The table lists the band gap, electron affinity and ionisation energy of 11 films that contain oxygen. The values were calculated with r2SCAN+D4 in VASP. The geometries come from an earlier relaxation with r2SCAN.

| crystal | crystal structure | film | band gap (eV) | electron affinity (eV) | ionisation energy (eV) |
|---|---|---|---|---|---|
| NaHO(010) | P2_1/m | 8.4 Å | 3.27 | 1.180 | 4.45 |
| Cs2O(11-20) | R-3m | 6.2 Å | 1.10 | 1.210 | 2.31 |
| SrSO3(010) | P2_1/m | 10.5 Å | 4.54 | 1.486 | 6.02 |
| LaCO(010) | C2/m | 7.9 Å | 3.24 | 1.507 | 4.75 |
| LaCuSeO(100) | P4/nmm | 6.0 Å | 1.20 | 2.106 | 3.30 |
| Si2N2O(010) | Cmc2_1 | 11.1 Å | 3.69 | 3.100 | 6.79 |
| Bi2TeO2(101) | I4/mmm | 11.4 Å | 0.85 | 3.287 | 4.14 |
| LiInSi2O6(001) | C2/c | 7.6 Å | 2.15 | 4.106 | 6.25 |
| SiO2(0001) | P3_221 | 7.3 Å | 4.32 | 4.445 | 8.77 |
| MgSb2O6(100) | P4_2/mnm | 7.0 Å | 2.37 | 6.188 | 8.55 |
| Au2O3(010) | Fdd2 | 12.8 Å | 0.43 | 6.281 | 6.71 |

The lowest ionisation energy is found for Cs2O(11-20), with 2.31 eV. The highest is found for SiO2(0001), with 8.77 eV. The ionisation energy and the electron affinity tend to rise together. A higher ionisation energy usually goes with a larger electron affinity. SrSO3(010) goes against this tendency when set beside Bi2TeO2(101). Its ionisation energy is higher (6.02 eV against 4.14 eV). Its electron affinity is smaller (1.486 eV against 3.287 eV). The 3 crystals that contain silicon have a mean ionisation energy of 7.27 eV. The others have a mean of 5.03 eV.